Using GPAW 26.7.0 with PBE, the Poisson's ratio, Debye temperature and density were computed for 7 crystals of space group Fm-3m that contain lead. The table below summarises the results.

| crystal | Poisson's ratio | elastic Debye temperature (K) | density (g/cm³) |
|---|---|---|---|
| Cs2PbCl6 | 0.287 | 109.57 | 3.611 |
| Cs2SrPbF6 | 0.306 | 220.56 | 4.865 |
| SrTi2PbO6 | 0.259 | 557.23 | 6.524 |
| Ba2TiPbO6 | 0.249 | 452.19 | 7.139 |
| Sr2HfPbO6 | 0.279 | 421.02 | 7.318 |
| SrSn2PbO6 | 0.257 | 463.02 | 7.524 |
| BaSrPb6 | 0.257 | 152.28 | 9.224 |

Of the crystals in the table, BaSrPb6 had the highest density, at 9.224 g/cm³, and Cs2PbCl6 the lowest, at 3.611 g/cm³. On the whole, where the Poisson's ratio was higher, the density was lower. One exception was SrSn2PbO6, whose Poisson's ratio of 0.257 was higher than the 0.249 of Ba2TiPbO6, while its density, 7.524 g/cm³, was higher than that of Ba2TiPbO6, 7.139 g/cm³. The density of SrTi2PbO6 was 6.524 g/cm³ and that of BaSrPb6 was 9.224 g/cm³, a clear difference, while their Poisson's ratio was nearly equal at 0.259 and 0.257.